Here we look at 6 crystals of the CsCl type that contain magnesium. For each one the table gives elastic constant C12 and Drude plasma energy, calculated with r2SCAN using the unnamed code.

```
crystal,C12 (GPa),Drude plasma energy (eV)
YMg,36,4.2
MgAu,83,9.0
MgSc,43,4.5
MgAg,61,8.6
LiMg,21,7.3
LaMg,29,3.6
```

Compare the columns for elastic constant C12 and Drude plasma energy. Where the elastic constant C12 is higher, the Drude plasma energy is mostly higher too. The tendency does not hold everywhere. Take YMg and LiMg. The elastic constant C12 of YMg is 36 GPa and that of LiMg is 21 GPa, so YMg has the higher elastic constant C12. Even so, the Drude plasma energy of YMg is lower than that of LiMg, 4.2 eV compared with 7.3 eV.